Below are density of states near the Fermi level and lattice parameter a of 21 crystals of the WC type. All values were calculated with SCAN in VASP.

```
crystal  DOS within 0.2 eV of the Fermi level (states/eV per atom)  a (Å)
YSc                                                           1.92  3.512
YTe                                                           1.29  4.106
AgIr                                                          0.99  2.691
CuRh                                                          0.98  2.621
HfCu                                                          0.89  3.003
NbC                                                           0.80  3.069
TaC                                                           0.77  3.032
NbCu                                                          0.76  2.736
RuW                                                           0.71  2.740
MoN                                                           0.52  2.858
WN                                                            0.49  2.843
CoAg                                                          0.47  2.680
WP                                                            0.35  3.217
AlAg                                                          0.24  2.945
NbP                                                           0.21  3.322
MoC                                                           0.20  2.907
GaN                                                           0.19  2.937
WC                                                            0.14  2.897
HfTe                                                          0.11  3.711
NbN                                                           0.09  2.947
TaN                                                           0.03  2.927
```

The lattice parameter a of YTe, 4.106 Å, is the largest in the table. That of CuRh, 2.621 Å, is the smallest. In this set, density of states near the Fermi level does not follow lattice parameter a in any clear way. Similar lattice parameter a, different density of states near the Fermi level: HfCu at 3.003 Å and 0.89 states/eV per atom, NbN at 2.947 Å and 0.09 states/eV per atom.